### Values of Fermi velocity and electron mean free path at 300 K calculated for crystals of two elements

Calculations with r2SCAN, carried out in the unnamed plane-wave code, provided the Fermi velocity and electron mean free path at 300 K of the 12 crystals of two elements given in the table.

| crystal | structure | mean Fermi velocity (×10⁵ m/s) | electron mean free path at 300 K (nm) |
|---|---|---|---|
| Ta3Mo | Fm-3m | 6.157 | 5.1 |
| Ta3Ru | Fm-3m | 5.192 | 12.2 |
| Ta3Nb | Fm-3m | 5.754 | 3.0 |
| InAu2 | I4/mmm | 12.335 | 10.7 |
| Au3Pt | Cu3Au type | 7.184 | 26.8 |
| TaPd2 | Immm | 5.361 | 7.9 |
| PdSn2 | fluorite | 10.250 | 10.4 |
| CuPd | R-3m | 6.528 | 34.7 |
| NbPd2 | Immm | 5.710 | 7.9 |
| TiPd2 | Immm | 4.115 | 12.4 |
| RhSn2 | fluorite | 8.924 | 9.3 |
| AgPd | R-3m | 6.805 | 46.9 |

For the crystals in the table, the Fermi velocity gives no clear indication of the electron mean free path at 300 K. The Fermi velocity is highest for InAu2 (12.335 ×10⁵ m/s) and lowest for TiPd2 (4.115 ×10⁵ m/s).